# Calculated Fermi velocity and mean nearest-neighbour distance across crystals of space group P4/mmm

For 16 crystals of space group P4/mmm, we calculated Fermi velocity and mean nearest-neighbour distance with r2SCAN as implemented in the unnamed code, and the results are collected below.

```
crystal   mean Fermi velocity (×10⁵ m/s)  mean nearest-neighbour distance (Å)
ZnCuO2                             4.677                                2.108
ZrGeN2                             7.009                                2.285
RhMo                               7.608                                2.726
TiTaCN                             8.215                                2.178
NiCu3                              5.443                                2.489
CuRu3                              4.075                                2.632
CdPtTeSe                           9.929                                2.790
ZrNbN2                             8.420                                2.248
Al2CoRu                            4.649                                2.510
Co2AgW                             2.117                                2.571
NbGaCo2                            4.275                                2.509
AlCoAg2                            3.331                                2.670
NbVMo2                             6.817                                2.722
Ga2CuIr                            4.863                                2.588
ZnHgTeS                            7.893                                2.760
VCu2Ge                             3.394                                2.545
```

Looking at the mean nearest-neighbour distance, CdPtTeSe sits at the top with 2.790 Å, while ZnCuO2 is at the bottom with 2.108 Å. There is no obvious pattern linking the Fermi velocity to the mean nearest-neighbour distance in these results.